For 9 crystals that contain sulfur, the net spin moments per atom were calculated with PBE in CP2K, and the table gathers the results. The atomic positions and cell shapes were taken from PBE+D3(BJ) relaxations done beforehand. Unlike the other columns, the mean atomic mass comes straight from the formula rather than from the calculations.

| crystal | mean atomic mass (u) | net moment per atom (μB) |
|---|---|---|
| VS2 (Pa-3) | 38.4 | 0.998 |
| Ti2VMoS8 (P3m1) | 41.6 | 0.070 |
| ZrHfV2S8 (C2/m) | 52.3 | 0.169 |
| V2TeSeS2 (P3m1) | 62.1 | 0.287 |
| ZrReS4 (P-6m2) | 67.6 | 0.000 |
| VWSe3S (P3m1) | 84.0 | 0.149 |
| ReMoSe2S2 (P3m1) | 84.0 | 0.023 |
| Ta2Re2SeS7 (P3m1) | 86.5 | 0.000 |
| ReSnTe2S2 (P-6m2) | 104.0 | 0.029 |

Crystals with a larger net spin moment per atom tend to have a lower mean atomic mass. ReSnTe2S2 and ZrReS4 do not fit the pattern. The net spin moment per atom of ReSnTe2S2, 0.029 μB, is larger than that of ZrReS4, 0.000 μB, but its mean atomic mass is higher: 104.0 u versus 67.6 u. Those that contain rhenium, 4 in all, reach a mean net spin moment per atom of 0.013 μB, while the remaining crystals average 0.335 μB.